We calculated the band gap, density and volume per atom of 10 crystals that contain bismuth with PBE+D3(BJ), using the unnamed code, and collect the values below. The mean atomic mass listed here is derived from the formula rather than calculated.

```json
[
  {"crystal": "CdBi2 (I4/mmm)", "band gap (eV)": 0.0, "mean atomic mass (u)": 176.8, "density (g/cm³)": 10.527, "volume per atom (Å³)": 27.9},
  {"crystal": "Bi7Br3 (C2/m)", "band gap (eV)": 0.0, "mean atomic mass (u)": 170.3, "density (g/cm³)": 8.540, "volume per atom (Å³)": 33.1},
  {"crystal": "Bi8Te9 (R-3m)", "band gap (eV)": 0.0, "mean atomic mass (u)": 165.9, "density (g/cm³)": 8.167, "volume per atom (Å³)": 33.7},
  {"crystal": "BiBr (C2/m)", "band gap (eV)": 0.5, "mean atomic mass (u)": 144.4, "density (g/cm³)": 6.969, "volume per atom (Å³)": 34.4},
  {"crystal": "BiSb2I2Cl (Pmc2_1)", "band gap (eV)": 0.0, "mean atomic mass (u)": 123.6, "density (g/cm³)": 6.026, "volume per atom (Å³)": 34.1},
  {"crystal": "BiSb3Te3Se3 (Pm)", "band gap (eV)": 0.2, "mean atomic mass (u)": 119.4, "density (g/cm³)": 6.768, "volume per atom (Å³)": 29.3},
  {"crystal": "BiSb3TeSe4S (Cm)", "band gap (eV)": 0.3, "mean atomic mass (u)": 105.0, "density (g/cm³)": 6.349, "volume per atom (Å³)": 27.5},
  {"crystal": "Bi4S3O3 (C2)", "band gap (eV)": 0.6, "mean atomic mass (u)": 98.0, "density (g/cm³)": 7.844, "volume per atom (Å³)": 20.7},
  {"crystal": "BiAsS2 (P3m1)", "band gap (eV)": 0.0, "mean atomic mass (u)": 87.0, "density (g/cm³)": 6.201, "volume per atom (Å³)": 23.3},
  {"crystal": "VBiP2Br2 (Pm)", "band gap (eV)": 0.0, "mean atomic mass (u)": 80.3, "density (g/cm³)": 5.616, "volume per atom (Å³)": 23.7}
]
```

- The volume per atom spans from 20.7 Å³ for Bi4S3O3 to 34.4 Å³ for BiBr.
- In most pairs of crystals, the one with the higher mean atomic mass also has the larger volume per atom.
- Compare CdBi2 and BiSb2I2Cl: the mean atomic mass is 176.8 u for CdBi2 and 123.6 u for BiSb2I2Cl, while the volume per atom is 27.9 Å³ and 34.1 Å³. Against the tendency, the volume per atom of CdBi2 is smaller.
- Another exception appears for Bi7Br3 and BiBr. The mean atomic mass of Bi7Br3 is higher (170.3 u against 144.4 u), while its volume per atom of 33.1 Å³ is smaller than the 34.4 Å³ of BiBr.